### On the density and volume per atom of crystals that contain indium

For 14 crystals that contain indium I calculated the density and volume per atom with MACE-MPA-0, using MACE, and the following table sets out the results.

| crystal | structure | density (g/cm³) | volume per atom (Å³) |
|---|---|---|---|
| InPb2 | I4/mmm | 9.7 | 30.286 |
| In4Cu7Au | P2/m | 9.6 | 15.814 |
| In2Co | Fddd | 8.7 | 18.432 |
| InSn | P4/mmm | 7.1 | 27.372 |
| LiLa2ZnIn2 | P-6m2 | 6.1 | 26.278 |
| Ga6InAs7 | R3m | 5.1 | 24.503 |
| Al2In3Sb3As2 | Imm2 | 4.9 | 30.665 |
| InAgS2 | P-4m2 | 4.7 | 25.275 |
| Ga2In2AsP3 | Pm | 4.6 | 24.402 |
| LiInTeSe | I2_12_12_1 | 4.5 | 30.113 |
| Li8AlGaIn4As2 | C2/m | 4.4 | 17.948 |
| Ga2InP3 | Imm2 | 4.2 | 22.759 |
| Na5In3O4 | C2/m | 3.7 | 19.577 |
| Al3InP4 | Amm2 | 3.0 | 22.105 |

- I find the largest volume per atom for Al2In3Sb3As2, at 30.665 Å³, and the smallest for In4Cu7Au, at 15.814 Å³.
- A plot of density against volume per atom for these crystals would show no clear trend.
- The density follows from two numbers, the mean atomic mass in u and the volume per atom in Å³. Their ratio times 1.6605 is the density in g/cm³.
- The volume per atom hardly separates InPb2 from Al2In3Sb3As2, at 30.286 Å³ and 30.665 Å³, while the density does, at 9.7 g/cm³ and 4.9 g/cm³.